**Calculated band gap, mean nearest-neighbour distance, work function and energy above the bulk for single layers**

Values of band gap, mean nearest-neighbour distance, work function and energy above the bulk for 11 single layers. They were calculated in VASP 6.6.1 with PBE+D3(BJ).

```
crystal     band gap (eV)  mean nearest-neighbour distance (Å)  work function (eV)  energy above the bulk (J/m²)
TiMoS4                0.0                               2.4027               6.088                         0.565
Cu3Bi2                0.0                               2.5438               4.277                         0.800
TaSnS4                0.0                               2.4931               5.503                         0.403
Zr2Sn2Se7S            0.0                               2.6516               5.830                         0.384
TaVTe4                0.0                               2.7292               4.466                         0.604
Hf3TaSe8              0.0                               2.6394               4.977                         0.475
NiPS3                 0.0                               2.1235               5.199                         0.376
Ti3SnS8               0.0                               2.4458               6.028                         0.448
HfTiTe2Se2            0.0                               2.6632               4.945                         0.522
MoSO                  0.0                               2.2510               5.136                         0.571
FeCoO4                0.0                               1.8762               7.508                         0.279
```

A larger work function mostly goes with a lower energy above the bulk in this table. Compare TiMoS4 with NiPS3. TiMoS4 has the larger work function (6.088 eV against 5.199 eV), but its energy above the bulk is higher (0.565 J/m² against 0.376 J/m²). For energy above the bulk, the top value is 0.800 J/m², for Cu3Bi2. The bottom value is 0.279 J/m², for FeCoO4.